# Computed transverse speed of sound, formation energy and longitudinal speed of sound of selected crystals of three elements

This table gives the transverse speed of sound, formation energy and longitudinal speed of sound of 16 crystals of three elements, as obtained from PET-MAD-S 1.6 calculations carried out in UPET.

| crystal | structure | transverse speed of sound (km/s) | formation energy (eV/atom) | longitudinal speed of sound (km/s) |
|---|---|---|---|---|
| Cs2PtI6 | Fm-3m | 1.065 | -1.1363 | 1.807 |
| InAu2Pd | P4/mmm | 1.212 | -0.3033 | 3.162 |
| Ag3Pd3Sn2 | Pmm2 | 1.599 | -0.2105 | 3.681 |
| Cd6TeS5 | C2 | 1.729 | -0.7698 | 3.893 |
| Pt2SiGe | Pmma | 1.751 | -0.4212 | 3.983 |
| CuAsF4 | Cmmm | 1.766 | -1.6326 | 4.536 |
| Mg3Te2Se | I-4m2 | 2.020 | -1.1977 | 4.027 |
| Zn6Se5S | Cm | 2.397 | -0.8884 | 4.469 |
| KBeSb | P6_3/mmc | 2.723 | -0.3713 | 4.422 |
| Si6Ge7Sn | R3m | 3.175 | 0.0407 | 5.554 |
| BaGe6N8 | Imm2 | 3.709 | -0.3880 | 6.379 |
| WSiGe | Cmmm | 3.713 | -0.0579 | 5.963 |
| HfTa2Si6 | C222 | 3.761 | -0.4634 | 6.068 |
| Si3Ge2C | Cmc2_1 | 4.366 | 0.1020 | 7.280 |
| Mo2SiP | P-6m2 | 4.748 | -0.5337 | 7.592 |
| Sc5InN6 | P4/mmm | 5.408 | -1.8371 | 8.784 |

In most cases, a higher longitudinal speed of sound goes together with a higher transverse speed of sound. The trend does not hold for CuAsF4 and KBeSb. Although CuAsF4 has the higher longitudinal speed of sound of the two (4.536 km/s against 4.422 km/s), its transverse speed of sound is lower than that of KBeSb (1.766 km/s against 2.723 km/s). The longitudinal speed of sound is highest for Sc5InN6 (8.784 km/s) and lowest for Cs2PtI6 (1.807 km/s).